### A table of band gaps for crystals of two elements

The band gaps shown for these 7 crystals of two elements are calculated values, obtained with HSE06 in the unnamed plane-wave code. The mean atomic mass is not a calculated result. It follows directly from the chemical formula.

| crystal | structure | band gap (eV) | mean atomic mass (u) |
|---|---|---|---|
| LiF | CsCl type | 10.07 | 13 |
| BeO | wurtzite | 9.64 | 13 |
| RbCl | CsCl type | 6.19 | 60 |
| LiCl | CsCl type | 5.70 | 21 |
| LiBr | CsCl type | 4.17 | 43 |
| CaS | CsCl type | 2.25 | 36 |
| BaTe | CsCl type | 1.48 | 132 |

As a rule, though not without exceptions, the mean atomic mass is lower where the band gap is larger. The rule does not hold for every pair. RbCl has a larger band gap than CaS (6.19 eV against 2.25 eV), yet a higher mean atomic mass (60 u against 36 u). Replacing one element, step by step, by the one below it in the same group lowers the band gap throughout: LiF 10.07 eV, LiCl 5.70 eV, LiBr 4.17 eV.